**Calculated minimum direct gaps for crystals that contain tantalum**

For 9 crystals that contain tantalum, the minimum direct gaps below were calculated with r2SCAN+rVV10 in VASP 6.6.1. All calculations use structures relaxed earlier with PBEsol. Mean atomic masses are taken from the formula and were not calculated.

| crystal | minimum direct gap (eV) | mean atomic mass (u) |
|---|---|---|
| K2TaNbO6 (P4/mmm) | 2.38 | 45 |
| Ba2TaGaN4 (P4mm) | 1.07 | 73 |
| Sr2YTaO6 (I4/m) | 4.48 | 54 |
| Sr2TaGaN4 (P4mm) | 1.41 | 60 |
| CsLiTa2O6 (Pmm2) | 4.01 | 60 |
| Ca2TaGaN4 (P4mm) | 1.65 | 48 |
| TaGaPb2N4 (P4mm) | 0.99 | 90 |
| Ta3SbO10 (P4mm) | 2.15 | 59 |
| Ba3SrTaNbSe9 (P3m1) | 0.29 | 99 |

Minimum direct gap and mean atomic mass mostly move in opposite directions here. One exception: CsLiTa2O6 has a larger minimum direct gap than Ca2TaGaN4 (4.01 eV against 1.65 eV), while its mean atomic mass is higher (60 u against 48 u). Whether every crystal listed can be made is not settled by these calculations. Some are known only on paper.